# Table of volume per atom and minimum optical phonon frequency for crystals of three elements

For 10 crystals of three elements, the volume per atom and minimum optical phonon frequency were calculated with optB88-vdW, using SIESTA. The table collects the results.

```
crystal	volume per atom (Å³)	min. optical phonon at Γ (cm⁻¹)
BaMo2As2 (I4/mmm)	22.521	84.90
InCuCl4 (C2/m)	23.608	10.84
TiSeS (P3m1)	21.084	118.01
HfTiO4 (P-4m2)	10.628	-133.41
Ti2SiGe (P-6m2)	17.811	173.04
Li3PS4 (I-42m)	19.730	93.09
ZnCdO2 (P-4m2)	14.381	103.08
TaNbN2 (P-6m2)	11.006	175.92
AlCu2Ag (R-3m)	14.164	42.61
GaInP2 (P3m1)	24.071	59.04
```

Knowing the volume per atom of a crystal here says little about its minimum optical phonon frequency. Read the negative frequencies in this table as imaginary ones. An imaginary phonon frequency signals that the structure is not stable in its present form.